### Density of states near the Fermi level and maximum atomic spin moment across films with (110) faces

What this table holds is the density of states near the Fermi level and maximum atomic spin moment of 11 films with (110) faces. None of it is measured: every value comes from PBE calculations run in FLEUR. The geometries used here come from an earlier relaxation with PBEsol.

```
crystal          crystal structure                     film  DOS within 0.2 eV of the Fermi level (states/eV per atom)  max. spin moment of an atom (μB)
NiPd(110)                   P4/mmm                   11.3 Å                                                        1.6                               0.9
Fe3Ni(110)                   Fm-3m                    7.9 Å                                                        1.1                               2.8
Fe(110)                        bcc                   11.9 Å                                                        1.1                               2.5
TiAu(110)                     Pmma                    7.3 Å                                                        1.0                               0.7
Fe2PdPt(110)                  Pmmm                    8.7 Å                                                        0.9                               3.0
TiCu2Au(110)                P4/mmm                    8.9 Å                                                        0.9                               0.2
Al2Fe3Rh5(110)                   –  10 Å, Al at the surface                                                        0.8                               3.2
CrN(110)                 rock salt                    4.3 Å                                                        0.8                               2.0
MnGa(110)                   P4/mmm                    7.6 Å                                                        0.8                               2.9
GaFeCo2(110)                     –   8 Å, Ga at the surface                                                        0.6                               2.7
Co3Ni2Si10(110)                  –  10 Å, Ni at the surface                                                        0.5                               0.3
```

Sorting by maximum atomic spin moment leaves the densities of states near the Fermi level scattered, so for this set there is no clear link between them. The 5 crystals that contain iron have a mean maximum atomic spin moment of 2.8 μB, while the others average 1.2 μB. Al2Fe3Rh5(110) comes out with the largest maximum atomic spin moment in the table, 3.2 μB, while TiCu2Au(110) has the smallest, 0.2 μB.